# Maximum zone-centre phonon frequency without LO shift and elastic constant C11 calculated for crystals of space group P3m1

The following table gives the maximum zone-centre phonon frequency without LO shift and elastic constant C11 of 13 crystals of space group P3m1, as calculated in MACE 0.3.16 with MACE-MPA-0.

| crystal | max. phonon at Γ, no LO shift (cm⁻¹) | C11 (GPa) |
|---|---|---|
| TiTa2NbN4 | 639.04 | 621.4 |
| Ta2VWC2 | 604.18 | 489.2 |
| ZrTiNbN3 | 498.41 | 411.6 |
| TaGaN2 | 601.29 | 265.2 |
| TaRuCN | 408.59 | 214.7 |
| CoNiOsSi6 | 351.79 | 210.5 |
| La5YO9 | 502.88 | 182.9 |
| Al8Bi3Sb3P2 | 389.97 | 79.8 |
| AlIn2Sb2N | 649.74 | 65.5 |
| Hg4SeS3 | 257.78 | 64.7 |
| Cd3TeSeS | 242.84 | 61.2 |
| Mn5HgTe6 | 170.84 | 56.0 |
| Cd2AsBr | 137.59 | 51.4 |

The maximum zone-centre phonon frequency without LO shift and the elastic constant C11 mostly move in the same direction. A crystal with a higher maximum zone-centre phonon frequency without LO shift usually also has a higher elastic constant C11. Compare AlIn2Sb2N and ZrTiNbN3: the maximum zone-centre phonon frequency without LO shift is higher for AlIn2Sb2N (649.74 cm⁻¹ as opposed to 498.41 cm⁻¹), yet the elastic constant C11 of AlIn2Sb2N is lower, at 65.5 GPa against 411.6 GPa.

Of the crystals in the table, TiTa2NbN4 has the highest elastic constant C11, at 621.4 GPa, and Cd2AsBr has the lowest, at 51.4 GPa. Of the crystals in the table, 4 contain tantalum. Their mean elastic constant C11 is 397.6 GPa, while the remaining crystals average 131.5 GPa.